Table of crystals of the CsCl type: density of states near the Fermi level, formation energy and Fermi velocity

Below, the density of states near the Fermi level, formation energy and Fermi velocity of 10 crystals of the CsCl type are shown. These values were obtained from r2SCAN calculations in GPAW 26.7.0. The column of mean atomic mass comes from the formula, not from the calculations.

| crystal | DOS within 0.2 eV of the Fermi level (states/eV per atom) | formation energy (eV/atom) | mean Fermi velocity (×10⁵ m/s) | mean atomic mass (u) |
|---|---|---|---|---|
| ZrPt | 1.0 | −0.976 | 5.623 | 143.2 |
| NaS | 0.9 | −0.607 | 5.095 | 27.5 |
| ScZn | 0.8 | −0.429 | 4.210 | 55.2 |
| TiAl | 1.0 | −0.315 | 3.162 | 37.4 |
| PtSi | 0.3 | −0.120 | 10.721 | 111.6 |
| InAg | 0.4 | 0.046 | 12.376 | 111.3 |
| InCu | 0.4 | 0.119 | 10.818 | 89.2 |
| CuAg | 0.3 | 0.129 | 13.077 | 85.7 |
| TiW | 1.6 | 0.131 | 4.591 | 115.9 |
| PtIr | 1.4 | 0.416 | 3.853 | 193.7 |

When the crystals are compared, a higher Fermi velocity is usually matched by a lower density of states near the Fermi level. One exception is ZrPt compared with ScZn: ZrPt has the higher Fermi velocity of the two (5.623 ×10⁵ m/s against 4.210 ×10⁵ m/s), yet its density of states near the Fermi level is higher (1.0 states/eV per atom against 0.8 states/eV per atom). Of all entries, the Fermi velocity of CuAg is highest (13.077 ×10⁵ m/s). That of TiAl is lowest (3.162 ×10⁵ m/s).